Computed minimum direct gap, ionisation energy, mean nearest-neighbour distance and electron affinity across sheets that contain germanium

Below are the minimum direct gap, ionisation energy, mean nearest-neighbour distance and electron affinity for 11 sheets that contain germanium, calculated with PBE as implemented in GPAW.

```
crystal      minimum direct gap (eV)  ionisation energy (eV)  mean nearest-neighbour distance (Å)  electron affinity (eV)
Ge2Sb2S5                        0.76                     5.6                               2.6950                     4.9
GeSn2Se6                        0.84                     5.9                               2.6329                     5.4
GeTe                            0.92                     4.2                               2.7321                     3.4
Ge2IN                           1.02                     5.1                               2.2019                     4.3
Sc2Ge2S5                        1.05                     6.1                               2.6057                     5.0
Al2Ge2S5                        1.09                     5.4                               2.5248                     5.3
GeBiSbS4                        1.18                     5.9                               2.6835                     4.9
Sc2GeTe4                        1.19                     5.4                               2.8582                     4.5
Zn3GeTeSe2S                     1.34                     5.0                               2.4061                     3.6
ZnGeBr6                         1.48                     7.0                               2.5394                     5.5
GeSnCl4                         2.82                     6.8                               2.7393                     4.5
```

Sc2GeTe4 has the largest mean nearest-neighbour distance in the table at 2.8582 Å, while Ge2IN has the smallest at 2.2019 Å. There is no obvious connection between the ionisation energy and the mean nearest-neighbour distance across these crystals.